## Table of effective hole mass and band gap for crystals that contain phosphorus

I calculated the effective hole mass and band gap for 8 crystals that contain phosphorus with TASK, using GPAW, and list the results below. Before these calculations, I relaxed all structures with PBEsol.

| crystal | structure | hole mass (mₑ) | band gap (eV) |
|---|---|---|---|
| Sc2AsPO8 | I-4m2 | 3.07 | 5.467 |
| ZrCoP | half-Heusler | 1.12 | 1.604 |
| Ca2PI | R-3m | 0.86 | 2.586 |
| Ca6AsP2I3 | C2/m | 0.84 | 2.542 |
| GaP | zinc blende | 0.24 | 2.385 |
| GaIn2P3 | I-4m2 | 0.23 | 1.993 |
| B3SbP2 | I-4m2 | 0.21 | 0.584 |
| Ga3SbP2 | I-4m2 | 0.19 | 1.326 |

At the top end of effective hole mass is Sc2AsPO8 with 3.07 mₑ. At the bottom end is Ga3SbP2 with 0.19 mₑ. As a rule, a larger effective hole mass goes with a larger band gap in this table, with some exceptions. ZrCoP and Ca6AsP2I3 go against this: ZrCoP has the larger effective hole mass of the two (1.12 mₑ against 0.84 mₑ), yet its band gap is smaller (1.604 eV against 2.542 eV). I find a mean effective hole mass of 0.22 mₑ for the 3 crystals that contain gallium and of 1.22 mₑ for the remainder.